Results for point defects in crystals that contain germanium: density of states near the Fermi level, distance to the site's neighbours and change in volume per atom

Using VASP at the r2SCAN level, the density of states near the Fermi level, distance to the site's neighbours and change in volume per atom were computed for 12 point defects in crystals that contain germanium, and the table below reports them.

| crystal | crystal structure | defect | DOS within 0.4 eV of the Fermi level (states/eV per atom) | mean distance to neighbours (Å) | change in volume (%) |
|---|---|---|---|---|---|
| Ti5W3Si6Ge2 | Pmm2 | 16.7% As | 0.460 | 2.855 | 1.45 |
| Hf3Ge2 | P4/mbm | 8.33% Zr | 0.577 | 2.800 | 0.38 |
| TiGe2 | Fddd | 8.33% Ta | 0.342 | 2.798 | 0.07 |
| Pt4SiGe3 | Pm | 25% Ag | 0.308 | 2.796 | 3.73 |
| SiGe4Sn2Pb | Pm | 25% Bi | 0.256 | 2.765 | 2.32 |
| Si5Ge6Pb | P3m1 | 20% Bi | 0.173 | 2.726 | 12.78 |
| W3MoSi7Ge | Pm | 7.14% Al | 0.206 | 2.652 | 0.65 |
| Si5Ge3Sn2 | R3m | 16.7% Sb | 0.200 | 2.582 | −0.08 |
| Si3Ge3SnC | Pm | 16.7% As | 0.133 | 2.497 | 0.36 |
| Ge4Sn | Imm2 | 12.5% As | 0.175 | 2.483 | 1.70 |
| Si3Ge2C | Cm | 25% As | 0.171 | 2.401 | 0.48 |
| Si2GeC | P-4m2 | 12.5% Al | 0.126 | 2.086 | 0.57 |

Comparing the columns shows that a higher density of states near the Fermi level mostly accompanies a larger distance to the site's neighbours, even if the pattern has exceptions. The tendency does not hold for Si5Ge6Pb with 20% Bi and Si5Ge3Sn2 with 16.7% Sb. Here the crystal with the larger distance to the site's neighbours is Si5Ge6Pb with 20% Bi (2.726 Å against 2.582 Å), but the density of states near the Fermi level of Si5Ge6Pb with 20% Bi (0.173 states/eV per atom) is lower than that of Si5Ge3Sn2 with 16.7% Sb (0.200 states/eV per atom). For Hf3Ge2 with 8.33% Zr and TiGe2 with 8.33% Ta, the distance to the site's neighbours is almost equal, at 2.800 Å and 2.798 Å, whereas the density of states near the Fermi level is clearly different, at 0.577 states/eV per atom and 0.342 states/eV per atom. The 3 crystals that contain carbon have a mean distance to the site's neighbours of 2.328 Å, while the remaining crystals average 2.717 Å. Among all entries, Ti5W3Si6Ge2 with 16.7% As shows the largest distance to the site's neighbours and Si2GeC with 12.5% Al the smallest distance to the site's neighbours, with values of 2.855 Å and 2.086 Å respectively.